Calculated effective electron mass and effective hole mass for crystals that contain yttrium

For 10 crystals that contain yttrium, the table gives the effective electron mass and effective hole mass as calculated in VASP at the TPSS level. These calculations start from structures relaxed with r2SCAN.

```
crystal       structure  electron mass (mₑ)  hole mass (mₑ)
YSc4AlIn2N8        C2/m                0.39           0.476
YGaO3          P6_3/mmc                0.35           1.167
YAl4InN6             Cm                0.28           1.348
YScAl4N6             Cm                0.74           1.467
Y2ScAl8InN12         Cm                0.35           1.497
KYHf2O6          P4/mmm                0.51           1.554
KYZr2O6          P4/mmm                0.52           1.593
Y2CdP2Br2           R3m                0.23           1.605
KYSn2O6          P4/mmm                0.23           1.611
Y2MgP2Br2           R3m                0.40           1.702
```

No clear trend links the effective hole mass to the effective electron mass across these crystals. Averaged over the 3 crystals that contain scandium, the effective electron mass is 0.49 mₑ. For the rest it is 0.36 mₑ.

Not all of these crystals are necessarily possible to make, and calculations of this kind cannot decide this. Some exist only on paper.